Crystals of space group Ibam: mean nearest-neighbour distance, lattice parameter c and band gap

Below are mean nearest-neighbour distance, lattice parameter c and band gap for 10 crystals of space group Ibam. These are calculated values, obtained with PBE in CP2K.

| crystal | mean nearest-neighbour distance (Å) | c (Å) | band gap (eV) |
|---|---|---|---|
| MgSiO3 | 1.7003 | 5.60 | 4.235 |
| Sr2ZnP2 | 2.7442 | 6.25 | 0.800 |
| Sr2I2O | 2.8097 | 6.55 | 3.270 |
| Rb2MnS2 | 2.8318 | 6.48 | 1.363 |
| Rb2MnSe2 | 2.9651 | 6.75 | 1.248 |
| Ba2ZnSb2 | 3.0616 | 7.11 | 0.233 |
| K2MnTe2 | 3.0793 | 7.01 | 0.920 |
| Ba2ZnBi2 | 3.1314 | 7.27 | 0.000 |
| Rb2MnTe2 | 3.1779 | 7.22 | 1.205 |
| Ba2SeI2 | 3.2876 | 8.25 | 2.526 |

Crystals with a larger mean nearest-neighbour distance mostly have a larger lattice parameter c as well. Compare Rb2MnS2 with Sr2I2O. The mean nearest-neighbour distance is 2.8318 Å for Rb2MnS2 and 2.8097 Å for Sr2I2O. The lattice parameter c is 6.48 Å for Rb2MnS2 and 6.55 Å for Sr2I2O, so Rb2MnS2 has the smaller lattice parameter c despite its larger mean nearest-neighbour distance. Ba2SeI2 has the largest lattice parameter c in the table, at 8.25 Å. MgSiO3 has the smallest, at 5.60 Å.